## Crystals that contain carbon and their density and volume per atom

The density and volume per atom shown here for 11 crystals that contain carbon were not measured but calculated, with PBE as implemented in VASP. Unlike the other columns, the mean atomic mass was derived from the formula of each crystal rather than calculated.

```
crystal   structure  mean atomic mass (u)  density (g/cm³)  volume per atom (Å³)
NaTbC         P-6m2                 64.64             4.29                 25.02
Sn3C     Cu3Au type                 92.04             6.84                 22.33
SrTiC         P-6m2                 49.17             4.13                 19.76
Hf5C3        P4/mmm                116.06            10.35                 18.63
Nb3C2          P6mm                 60.55             7.25                 13.86
Ti3AlC2    P6_3/mmc                 32.43             4.22                 12.77
Ti4C3        I4/mmm                 32.50             4.67                 11.56
ZrTi3C4        Pmmm                 35.36             5.36                 10.95
Os2C3         P-3m1                 83.30            13.12                 10.54
SnC3          P-4m2                 38.69             6.18                 10.40
C7N           Fm-3m                 12.26             2.71                  7.51
```

Crystals with a higher density generally also had a higher mean atomic mass. An exception to this tendency was Ti4C3: its density was higher than that of SrTiC (4.67 g/cm³ against 4.13 g/cm³), yet its mean atomic mass was lower (32.50 u against 49.17 u).

The lower density of SrTiC despite its heavier atoms followed from their larger volume per atom: 19.76 Å³ for SrTiC and 11.56 Å³ for Ti4C3. Separating the 4 crystals that contain titanium from the others gave a mean density of 4.59 g/cm³ for the former and 7.25 g/cm³ for the latter.